# Change in volume per atom, distance to the site's neighbours and substitution energy for hafnium-doped crystals that contain oxygen

Calculated values of change in volume per atom, distance to the site's neighbours and substitution energy follow for 8 hafnium-doped crystals that contain oxygen. Method: PET-OMat-S. Program: UPET.

```
crystal,crystal structure,defect,change in volume (%),mean distance to neighbours (Å),substitution energy (eV)
TiO2,I4/m,"Hf-doped, cell of 36 atoms",1.79,1.996,-1.208
IrO2,rutile,"Hf-doped, cell of 24 atoms",2.20,2.058,-7.379
Ta2O5,Cmmm,"Hf-doped, cell of 28 atoms",1.20,2.075,-0.166
MgTa2O6,P4_2/mnm,"Hf-doped, cell of 36 atoms",1.03,2.077,0.174
Ba2TiSnO6,Fm-3m,"Hf-doped, cell of 40 atoms",0.08,2.103,-5.931
Ba2LaRuO6,R-3,"Hf-doped, cell of 40 atoms",-3.12,2.145,-1.020
Lu2O3,P-3m1,"Hf-doped, −1.5% biaxial strain in the (0001) plane, cell of 30 atoms",-0.15,2.199,1.192
YTaO4,C2/c,"Hf-doped, cell of 24 atoms",-3.20,2.241,1.680
```

Of the crystals listed, Hf-doped YTaO4 has the highest substitution energy (1.680 eV). The lowest belongs to Hf-doped IrO2 (−7.379 eV). Crystals with a higher substitution energy mostly have a larger distance to the site's neighbours as well. Hf-doped Ta2O5 and Hf-doped Ba2TiSnO6 are an exception. The substitution energy of Hf-doped Ta2O5, −0.166 eV, exceeds that of Hf-doped Ba2TiSnO6, −5.931 eV, yet the distance to the site's neighbours of Hf-doped Ta2O5 is smaller: 2.075 Å against 2.103 Å. Hf-doped MgTa2O6 and Hf-doped Ba2LaRuO6 give one more counter-example. With the higher substitution energy of the two, 0.174 eV against −1.020 eV, Hf-doped MgTa2O6 still has the smaller distance to the site's neighbours: 2.077 Å against 2.145 Å. The 3 crystals that contain tantalum have a mean substitution energy of 0.563 eV. The others average −2.869 eV.

All defects are taken as neutral, with energies referred to the pure elements as the source and sink of atoms.